# Calculated outward shift of the neighbours and density of states near the Fermi level of point defects in crystals that contain cobalt

Calculations with PBEsol in the unnamed plane-wave code were carried out for 11 point defects in crystals that contain cobalt. The table gives the resulting outward shift of the neighbours and density of states near the Fermi level.

```
crystal     crystal structure                                                                      defect  mean outward shift of neighbours (Å)  DOS within 0.4 eV of the Fermi level (states/eV per atom)
La2CoCuO6                 R-3                                         La-on-Co antisite, cell of 40 atoms                                  0.30                                                       0.51
Co3S4                   Fd-3m                                                 S vacancy, cell of 27 atoms                                  0.13                                                       0.67
Mn2Co2N                  Cmmm                                                Mn vacancy, cell of 24 atoms                                  0.07                                                       0.96
Y3Hf3CoHg2               Amm2                                          Y-on-Hg antisite, cell of 27 atoms                                  0.03                                                       1.12
Co2AuSn                  Pmmm  Sn-on-Au antisite, +1% biaxial strain in the (100) plane, cell of 32 atoms                                  0.00                                                       1.06
FeCo                   P2_1/m                                         Co-on-Fe antisite, cell of 32 atoms                                  0.00                                                       0.98
Co3Ir                   P-6m2                                         Co-on-Ir antisite, cell of 36 atoms                                 -0.03                                                       1.14
Al5Co4Pt               P4/mmm                                  Co vacancy (site 2 of 2), cell of 39 atoms                                 -0.04                                                       0.44
TaCo2Ir                P4/mmm                                         Co-on-Ta antisite, cell of 32 atoms                                 -0.05                                                       1.00
Hf2CoCu                P4/mmm                                                Cu vacancy, cell of 31 atoms                                 -0.06                                                       0.89
Co3NiSi8                 R-3m                                  Co vacancy (site 1 of 2), cell of 35 atoms                                 -0.07                                                       0.25
```

The Co-on-Ir antisite in Co3Ir shows the highest density of states near the Fermi level, 1.14 states/eV per atom, whereas the Co vacancy in Co3NiSi8 shows the lowest, 0.25 states/eV per atom. For these crystals, knowing the outward shift of the neighbours gives little indication of the density of states near the Fermi level.